For 12 films with (11-20) faces, the band gap and surface energy were obtained from r2SCAN calculations carried out with GPAW, and the results are collected in the following table.

\begin{tabular}{lrrrr}
\hline
crystal & crystal structure & film & band gap (eV) & surface energy (J/m²) \\
\hline
MgHg2Te2S(11-20) & P3m1 & 8.9 Å & 1.5 & 0.192 \\
CdPbTeSe(11-20) & R3m & 8.5 Å & 1.3 & 0.237 \\
Zn2TeSe(11-20) & R3m & 8.3 Å & 2.2 & 0.309 \\
Si3Ge4C(11-20) & P3m1 & 3.7 Å & 0.9 & 0.620 \\
Al2In(11-20) & CdI2 type & 4.5 Å & 0.0 & 0.628 \\
AlBN2(11-20) & P3m1 & 4.3 Å & 2.4 & 1.577 \\
HfSiC2(11-20) & R3m & 8.2 Å & 1.0 & 1.618 \\
PtRu(11-20) & WC type & 5.5 Å & 0.0 & 2.451 \\
NbVCO(11-20) & R3m & 9.1 Å & 0.0 & 2.479 \\
Nb2C(11-20) & CdI2 type & 7.8 Å & 0.0 & 3.131 \\
TiTaC(11-20) & P3m1 & 6.1 Å & 0.0 & 3.202 \\
TaN(11-20) & WC type & 8.8 Å & 0.0 & 3.452 \\
\hline
\end{tabular}

A larger band gap is usually accompanied by a lower surface energy in this table. Not every pair follows the trend. AlBN2(11-20), whose band gap is larger than that of CdPbTeSe(11-20) (2.4 eV versus 1.3 eV), has a surface energy of 1.577 J/m², which is higher than the 0.237 J/m² found for CdPbTeSe(11-20). Similarly, whereas HfSiC2(11-20) has a larger band gap than Al2In(11-20) (1.0 eV and 0.0 eV respectively), the surface energy of HfSiC2(11-20) is higher than that of Al2In(11-20), with values of 1.618 J/m² and 0.628 J/m². Averaged over the 3 crystals that contain tellurium, the surface energy is 0.246 J/m². For the remaining crystals the average is 2.129 J/m². The surface energy ranges from 0.192 J/m² for MgHg2Te2S(11-20) to 3.452 J/m² for TaN(11-20).